Here are calculated values for 10 crystals that contain nitrogen, covering electronic permittivity, birefringence and band gap, obtained with PBEsol using Quantum ESPRESSO. Before these calculations, all structures had been relaxed with PBE. Unlike the other columns, the mean atomic mass is simply worked out from the formula.

```
crystal,electronic relative permittivity,mean atomic mass (u),"birefringence, extraordinary less ordinary index",band gap (eV)
CaCN2 (R-3m),3.39,20.03,0.5027,3.445
AlN (P6_3/mmc),4.67,20.49,0.1102,3.190
ScAlN2 (P-4m2),5.99,24.99,0.0397,2.071
BN (wurtzite),4.65,12.41,0.0370,4.984
ScN (zinc blende),6.69,29.48,0.0000,2.356
Si3N4 (I-43d),4.72,20.04,0.0000,3.920
Mg4ZrN4 (P-43m),5.95,27.16,0.0000,2.387
AlN (zinc blende),4.68,20.49,0.0000,3.170
Mg4HfN4 (P-43m),5.66,36.86,0.0000,2.240
Y2InN3 (P-3m1),9.27,55.78,-0.0643,1.265
```

The electronic permittivity and the birefringence broadly run against each other here: where the first is higher, the second is usually lower. One pair that goes against the trend is ScAlN2 and AlN (zinc blende). The electronic permittivity is 5.99 for ScAlN2 and 4.68 for AlN (zinc blende), while the birefringence is 0.0397 and 0.0000, so the birefringence of ScAlN2 is higher despite its higher electronic permittivity. The birefringence is highest for CaCN2, at 0.5027, and lowest for Y2InN3, at -0.0643.